**Calculated electron affinity and band gap of films with (10-10) faces**

Here you will find 8 films with (10-10) faces with their electron affinity and band gap, each value calculated using WC as implemented in GPAW 26.7.0. Structures were relaxed with PBEsol first, and the properties were then calculated on those fixed structures with a different method.

```
crystal        crystal structure    film  electron affinity (eV)  band gap (eV)
CdTe(10-10)             wurtzite   7.9 Å                    3.86          1.456
InSb(10-10)             wurtzite  11.9 Å                    3.82          0.624
BP(10-10)               wurtzite  11.0 Å                    4.27          0.557
ScAuO2(10-10)           P6_3/mmc   8.4 Å                    3.21          1.927
SiO2(10-10)               P3_221  11.4 Å                    4.77          2.635
InAs(10-10)             wurtzite  14.9 Å                    4.45          0.395
AlAs(10-10)             wurtzite  10.4 Å                    3.88          1.490
ZnSe(10-10)             wurtzite  13.8 Å                    4.06          1.612
```

If you sort the entries by electron affinity, the band gap does not follow any clear pattern. The electron affinity spans a range from 3.21 eV for ScAuO2(10-10) up to 4.77 eV for SiO2(10-10), which mark the smallest and largest values in the set.